This page collects the maximum zone-centre phonon frequency without LO shift and mean nearest-neighbour distance of 12 crystals of four elements, as calculated with PBE in VASP 6.6.1.

```
crystal	structure	max. phonon at Γ, no LO shift (cm⁻¹)	mean nearest-neighbour distance (Å)
Ti2GaCuO6	R3	666.6	1.92
TaSn2BiO6	R-3	721.2	2.13
SrMgTi2O6	I4mm	819.8	1.94
BaSrZr2O6	I-42m	763.9	2.24
La2TiPbO6	R-3	618.4	2.13
AlIn2As2N	I-4m2	405.8	2.37
Hf2TiPb3O9	P4/mmm	729.1	2.19
K2SnAs2S6	P-3	382.9	2.49
NaAu2Br2Cl	P3m1	151.8	2.80
NbAlCoNi	P4mm	326.6	2.52
Ca2ZrTiO6	Pmm2	745.1	2.01
Zr2SnPbO6	P4/mmm	726.4	2.26
```

Of all the entries, SrMgTi2O6 comes out with the highest maximum zone-centre phonon frequency without LO shift (819.8 cm⁻¹) and NaAu2Br2Cl with the lowest maximum zone-centre phonon frequency without LO shift (151.8 cm⁻¹). A higher maximum zone-centre phonon frequency without LO shift tends to go with a smaller mean nearest-neighbour distance, although not in every case.

Comparing BaSrZr2O6 and Ti2GaCuO6 shows an exception. The maximum zone-centre phonon frequency without LO shift is higher for BaSrZr2O6 (763.9 cm⁻¹) than for Ti2GaCuO6 (666.6 cm⁻¹). The mean nearest-neighbour distance, however, is larger for BaSrZr2O6 (2.24 Å) than for Ti2GaCuO6 (1.92 Å). Averaged over the 8 entries that contain oxygen, the maximum zone-centre phonon frequency without LO shift comes to 723.8 cm⁻¹, against 316.8 cm⁻¹ for the remaining crystals. Some of these crystals exist only on paper, and calculations like these do not show which of them can be made.